Values of mean nearest-neighbour distance, work function and density of states near the Fermi level for 7 films with (111) faces follow. They were calculated with RPBE in GPAW 26.7.0.

| crystal | crystal structure | film | mean nearest-neighbour distance (Å) | work function (eV) | DOS within 0.2 eV of the Fermi level (states/eV per atom) |
|---|---|---|---|---|---|
| Co(111) | fcc | 10.1 Å | 2.4769 | 4.8 | 1.107 |
| Ir(111) | – | 11 Å, Ir at the surface | 2.7070 | 5.4 | 1.171 |
| Pd2Ir3(111) | – | 11 Å, Pd at the surface | 2.7054 | 4.9 | 1.079 |
| Rh(111) | – | 11 Å, Rh at the surface | 2.6749 | 5.0 | 1.588 |
| Cu2Rh3(111) | – | 11 Å, Cu at the surface | 2.6712 | 4.6 | 1.206 |
| Ni2Rh3(111) | – | 11 Å, Ni at the surface | 2.6067 | 4.7 | 1.846 |
| Au2Rh3(111) | – | 11 Å, Au at the surface | 2.6749 | 5.1 | 1.204 |

On the whole, the work function is larger where the mean nearest-neighbour distance is larger. Compared with Co(111), Cu2Rh3(111) has the larger mean nearest-neighbour distance (2.6712 Å against 2.4769 Å), yet its work function of 4.6 eV is smaller than the 4.8 eV of Co(111).